Listed below are 16 crystals of space group P-3m1 that contain sulfur with their net spin moment per atom and mean nearest-neighbour distance. All values were computed with PBEsol using VASP.

```
crystal	net moment per atom (μB)	mean nearest-neighbour distance (Å)
Ba2VSiS6	0.100	2.506
CaMn2S3	1.604	2.593
LiCrS2	0.750	2.434
Ho2SO2	1.600	2.358
NaCrS2	0.750	2.510
Ba2HfVS6	0.035	2.575
Nd2TeS2	1.200	2.836
MnZnS2	1.214	2.526
Ba2TiVS6	0.023	2.559
Sr2VSnS6	0.100	2.580
Nd2S3	1.200	2.766
MnCoS2	0.553	2.294
Ba2TiMoS6	0.034	2.604
Gd2SO2	2.800	2.403
Nd2SO2	1.200	2.446
CrAgS2	0.750	2.475
```

The net spin moment per atom ranges from 0.023 μB for Ba2TiVS6 to 2.800 μB for Gd2SO2. No trend linking mean nearest-neighbour distance to net spin moment per atom is evident in the data. Ba2VSiS6 and MnZnS2 have almost the same mean nearest-neighbour distance (2.506 Å and 2.526 Å) but clearly different net spin moment per atom (0.100 μB and 1.214 μB).